The table below covers 21 nitrogen interstitials. For each one it gives the defect formation energy and density of states near the Fermi level as I computed them with PBEsol in GPAW.

```
crystal   crystal structure                                                                      defect  defect formation energy (eV)  DOS within 0.4 eV of the Fermi level (states/eV per atom)
Ba3Sr              P6_3/mmc                                            N interstitial, cell of 25 atoms                         −1.13                                                       1.59
Co                      fcc                                            N interstitial, cell of 28 atoms                          0.07                                                       1.11
CuO                P4_2/mmc                                            N interstitial, cell of 33 atoms                          2.75                                                       0.51
TiCrC2                 R-3m                                            N interstitial, cell of 29 atoms                          4.38                                                       0.51
VO2                P4_2/mnm                                            N interstitial, cell of 25 atoms                          3.67                                                       0.50
Nb4CN2                I-4m2                                            N interstitial, cell of 36 atoms                         −1.81                                                       0.42
TaNbCN                 P3m1                                            N interstitial, cell of 37 atoms                          1.43                                                       0.40
ZrTiInC               P-6m2                                            N interstitial, cell of 33 atoms                         −0.21                                                       0.38
NbVO4               P-42_1m                                            N interstitial, cell of 25 atoms                          3.16                                                       0.38
TiN               rock salt                                            N interstitial, cell of 33 atoms                          8.66                                                       0.38
ZrHfTiN3               P3m1  N interstitial, +1.5% biaxial strain in the (0001) plane, cell of 25 atoms                          3.37                                                       0.32
Nb2CO                  R-3m                                            N interstitial, cell of 29 atoms                         −0.32                                                       0.32
HfVO4                  Cmmm                                            N interstitial, cell of 25 atoms                          2.85                                                       0.32
TaNbC2                 R-3m                                            N interstitial, cell of 29 atoms                          3.61                                                       0.31
Ta3Nb2C5               C2/m                                            N interstitial, cell of 31 atoms                          3.75                                                       0.31
PdGe                   Pnma                                            N interstitial, cell of 33 atoms                          2.59                                                       0.28
Zr4HfN5                I4/m                                            N interstitial, cell of 31 atoms                          2.72                                                       0.27
Zr2HfN3               P-3m1                                            N interstitial, cell of 25 atoms                          2.99                                                       0.26
WMoSi4                 Cmme                                            N interstitial, cell of 37 atoms                          2.77                                                       0.15
Mg2AlB6              P6/mmm                                            N interstitial, cell of 37 atoms                          1.30                                                       0.15
TaN                 WC type                                            N interstitial, cell of 37 atoms                          4.45                                                       0.11
```

I get the highest density of states near the Fermi level for the N interstitial in Ba3Sr, 1.59 states/eV per atom, and the lowest density of states near the Fermi level for the N interstitial in TaN, 0.11 states/eV per atom. For these entries the defect formation energy and the density of states near the Fermi level look unrelated, at least without a clear trend one way or the other.